**Crystals that contain gold, calculated density and volume per atom**

For 7 crystals that contain gold, we calculated the density and volume per atom with r2SCAN, using VASP. The results are collected in the table below. The mean atomic mass is not a result of the calculations. It follows directly from the formula.

```
crystal	structure	density (g/cm³)	volume per atom (Å³)	mean atomic mass (u)
AuBi	zinc blende	10.4	32.34	203
MgAu3	Cu3Au type	14.8	17.31	154
AuSb2	Pa-3	9.6	25.40	147
Al3Au5	R-3m	13.3	16.68	133
AlAu	CsCl type	11.6	16.04	112
Ti3Au	I4/mmm	8.5	16.70	85
NiAuB3	cubic perovskite	6.9	13.86	58
```

The volume per atom and the mean atomic mass broadly follow each other in this table: where one is larger, the other is mostly higher. Against the tendency, the mean atomic mass of AuSb2 is lower than that of MgAu3 (147 u against 154 u), even though AuSb2 has the larger volume per atom (25.40 Å³ against 17.31 Å³).